**Calculated band gaps of crystals that contain selenium**

Listed below are the band gaps of 9 crystals that contain selenium, as calculated with B3LYP in VASP 6.6.1. The calculations were carried out on structures that had already been relaxed with PBE+D3(BJ). The mean atomic mass listed in the table is obtained from the formula alone, not from the calculations.

```json
[
  {"crystal": "Al4Se3S (P3m1)", "band gap (eV)": 2.6, "mean atomic mass (u)": 47.1},
  {"crystal": "Ga4Se3S (P3m1)", "band gap (eV)": 2.1, "mean atomic mass (u)": 68.5},
  {"crystal": "GaIn3Se3S (P3m1)", "band gap (eV)": 1.6, "mean atomic mass (u)": 85.4},
  {"crystal": "AlGa2In9Se12 (P31m)", "band gap (eV)": 1.6, "mean atomic mass (u)": 89.5},
  {"crystal": "ZrHfSn3Se5S5 (P3m1)", "band gap (eV)": 1.5, "mean atomic mass (u)": 78.7},
  {"crystal": "In4Se3S (P3m1)", "band gap (eV)": 1.5, "mean atomic mass (u)": 91.0},
  {"crystal": "HfSeS (P-3m1)", "band gap (eV)": 1.2, "mean atomic mass (u)": 96.5},
  {"crystal": "ScInTeSe2 (R3m)", "band gap (eV)": 1.2, "mean atomic mass (u)": 89.1},
  {"crystal": "ScSbTeSe2 (R3m)", "band gap (eV)": 1.1, "mean atomic mass (u)": 90.5}
]
```

- In most cases, the band gap is smaller where the mean atomic mass is higher.
- An exception to this tendency is provided by AlGa2In9Se12 and ZrHfSn3Se5S5: AlGa2In9Se12 has the higher mean atomic mass of the two (89.5 u against 78.7 u), yet its band gap (1.6 eV) is larger than that of ZrHfSn3Se5S5 (1.5 eV).
- For the remaining crystals the mean band gap is 1.3 eV, whereas for the 6 crystals that contain sulfur it is 1.8 eV.